Calculated mean nearest-neighbour distance and density of crystals that contain oxygen

Calculations with MACE-MPA-0 in MACE 0.3.16 provided the mean nearest-neighbour distance and density of 8 crystals that contain oxygen, which are presented in the following table.

| crystal | mean nearest-neighbour distance (Å) | density (g/cm³) |
|---|---|---|
| TiTa2NbO8 (Immm) | 2.0137 | 7.41 |
| SrPb3O4 (I4mm) | 2.3532 | 7.14 |
| MgIn2SnO6 (P-6m2) | 2.0650 | 5.92 |
| Li2Pd3SO8 (R-3m) | 1.8412 | 5.04 |
| TiGeO4 (Pmmm) | 1.9273 | 4.99 |
| Sc5Ga3O12 (R3) | 2.0008 | 4.63 |
| SnSiO4 (Ima2) | 1.7337 | 2.43 |
| KLiSO4 (P6_3) | 1.7617 | 2.25 |

With a density of 7.41 g/cm³, TiTa2NbO8 stands at the top of the set. KLiSO4 stands at the bottom, with 2.25 g/cm³. For most pairs of crystals in the table, the one with the larger mean nearest-neighbour distance also has the higher density. One departure from the trend concerns Sc5Ga3O12 and Li2Pd3SO8. With 2.0008 Å against 1.8412 Å, Sc5Ga3O12 has the larger mean nearest-neighbour distance, but its density (4.63 g/cm³) is lower than that of Li2Pd3SO8 (5.04 g/cm³).